For 9 crystals that contain iron I ran PBEsol calculations in Quantum ESPRESSO to get the mean nearest-neighbour distance and maximum atomic spin moment. The values are in the table.

| crystal | structure | mean nearest-neighbour distance (Å) | max. spin moment of an atom (μB) |
|---|---|---|---|
| FeBO3 | R-3c | 1.509 | 3.7 |
| FeSbO3 | R3c | 1.954 | 3.4 |
| Ca2TiFeO6 | P4/mmm | 2.017 | 2.1 |
| Mn3FeF8 | P2/m | 2.048 | 4.1 |
| TlFeNiS2 | I-4m2 | 2.420 | 1.6 |
| Fe2NiPt | Cmmm | 2.563 | 2.7 |
| La4Mn3FeSi4 | I-42m | 2.571 | 1.7 |
| Fe2Ni2Pt5Si | P4/mmm | 2.588 | 0.6 |
| Y3FeCu | P6_3/m | 2.791 | 0.9 |

Crystals with a larger maximum atomic spin moment mostly have a smaller mean nearest-neighbour distance, though not in every case. I note Mn3FeF8 as an exception. Against FeSbO3, it has the larger maximum atomic spin moment (4.1 μB against 3.4 μB), while its mean nearest-neighbour distance is larger (2.048 Å against 1.954 Å).